### Crystals that contain barium: maximum zone-centre phonon frequency without LO shift and shear modulus

Calculated values of the maximum zone-centre phonon frequency without LO shift and shear modulus are reported here for 9 crystals that contain barium. All calculations used SevenNet-l3i5 as implemented in SevenNet.

| crystal | structure | max. phonon at Γ, no LO shift (cm⁻¹) | shear modulus (GPa) |
|---|---|---|---|
| BaSrCuO3 | Imm2 | 481.1 | 45.43 |
| Ba2TaAlO6 | P4/mmm | 668.7 | 97.31 |
| Ba2TaAlO6 | Fm-3m | 743.8 | 89.89 |
| BaPt2Se3 | P4_12_12 | 270.1 | 5.71 |
| Ba2SrO3 | P-3m1 | 377.9 | 39.49 |
| BaYO3 | Imma | 618.1 | 34.35 |
| Ba3ZrSn2O9 | P-3m1 | 742.2 | 88.88 |
| Ba3ZrNb2O9 | P4/mmm | 518.5 | 76.67 |
| BaZnSeO | Pm | 529.9 | 11.08 |

- In terms of maximum zone-centre phonon frequency without LO shift, Ba2TaAlO6 (Fm-3m) (743.8 cm⁻¹) and BaPt2Se3 (270.1 cm⁻¹) mark the two ends of the range.
- As a rule, though not without exception, the crystals with a higher maximum zone-centre phonon frequency without LO shift also show a higher shear modulus.
- BaYO3 and BaSrCuO3 run against this tendency. The maximum zone-centre phonon frequency without LO shift of BaYO3 is higher (618.1 cm⁻¹ against 481.1 cm⁻¹), yet its shear modulus is lower (34.35 GPa against 45.43 GPa).
- A further exception concerns BaZnSeO and Ba2SrO3. BaZnSeO has the higher maximum zone-centre phonon frequency without LO shift (529.9 cm⁻¹ against 377.9 cm⁻¹), yet its shear modulus (11.08 GPa) is lower than that of Ba2SrO3 (39.49 GPa).